Using GPAW, I obtained the band gap and effective electron mass of 9 crystals of space group P3m1 at the PBEsol level. These calculated values are listed in the table. All calculations start from structures that I relaxed previously with PBE. The mean atomic mass column requires no calculation, as it is determined by the formula of each crystal.

| crystal | band gap (eV) | mean atomic mass (u) | electron mass (mₑ) |
|---|---|---|---|
| ZrSi5C6 | 0.70 | 25 | 0.32 |
| NaAlS2 | 0.60 | 29 | 0.25 |
| ZrHfTiO6 | 1.83 | 46 | 1.85 |
| AlInP2 | 1.04 | 51 | 0.38 |
| Na3BiSbCl9 | 2.43 | 51 | 0.86 |
| K3BiSbCl9 | 2.58 | 55 | 0.91 |
| CsRbHfF6 | 6.99 | 57 | 0.51 |
| Rb3BiSbCl9 | 2.66 | 65 | 0.97 |
| MgCd3Te2Se2 | 0.34 | 97 | 0.06 |

- The calculated effective electron mass is smallest for MgCd3Te2Se2, with 0.06 mₑ, and largest for ZrHfTiO6, with 1.85 mₑ.
- As a rule, though not without exception, a crystal with a larger band gap also has a larger effective electron mass here.
- I find a departure from this tendency in CsRbHfF6 and ZrHfTiO6. The band gap is 6.99 eV for CsRbHfF6 and 1.83 eV for ZrHfTiO6, so it is larger for CsRbHfF6, yet the effective electron mass of CsRbHfF6, 0.51 mₑ, is smaller than the 1.85 mₑ of ZrHfTiO6.
- The effective electron mass increases steadily along the series Na3BiSbCl9 0.86 mₑ, K3BiSbCl9 0.91 mₑ, Rb3BiSbCl9 0.97 mₑ, in which a single element moves down its group.